## Table of change in volume per atom, density of states near the Fermi level and distance to the site's neighbours for point defects in crystals that contain bismuth

SIESTA was used to calculate change in volume per atom, density of states near the Fermi level and distance to the site's neighbours at the PBEsol level for 6 point defects in crystals that contain bismuth, and the table reports the values obtained.

```
crystal    crystal structure    defect  change in volume (%)  DOS within 0.4 eV of the Fermi level (states/eV per atom)  mean distance to neighbours (Å)
PtBiTe                 P2_13     25% W                  -1.9                                                       0.64                             2.52
NaYBi                 I4/mmm    10% Mg                   0.1                                                       0.54                             3.27
BaPd2BiSb               Pmm2  12.5% Au                   0.9                                                       0.48                             2.84
PtBi2                   P31m  16.7% Pb                  -0.6                                                       0.44                             2.90
Ga2InBi3                P3m1    25% Sn                   5.0                                                       0.23                             2.96
La2BiO2               I4/mmm    25% Lu                  -4.7                                                       0.15                             2.19
```

In general, where the change in volume per atom is larger, the distance to the site's neighbours is larger too. BaPd2BiSb with 12.5% Au and NaYBi with 10% Mg deviate from this tendency. BaPd2BiSb with 12.5% Au has the larger change in volume per atom of the two (0.9 % against 0.1 %), yet its distance to the site's neighbours is smaller than that of NaYBi with 10% Mg (2.84 Å against 3.27 Å).